Calculated volume per atom and density of crystals with the half-Heusler structure

Listed: 14 crystals with the half-Heusler structure, with their volume per atom and density from PBEsol calculations in the unnamed plane-wave code.

```
crystal	volume per atom (Å³)	density (g/cm³)
ZrRuSi	18.00	6.8
MgZnSi	18.38	3.5
LiInSn	22.21	6.0
CeTeO	24.29	6.5
MgHgBi	27.78	8.6
NiPbC	15.21	10.1
LuPtSb	22.38	12.2
VFeBi	16.74	10.4
GdNiSb	20.91	8.9
PtRhSi	14.65	12.3
ZrPtGe	19.23	10.3
PtSiGe	16.77	9.8
NiGeC	11.54	6.9
AlCuRh	14.79	7.2
```

Sorting by density gives no clear order in the volume per atom. The density follows from two quantities: the mean atomic mass in u and the volume per atom in Å³. Their ratio, times 1.6605, is the density in g/cm³. Though LuPtSb and PtRhSi differ little in density (12.2 g/cm³ against 12.3 g/cm³), their volumes per atom differ clearly (22.38 Å³ against 14.65 Å³).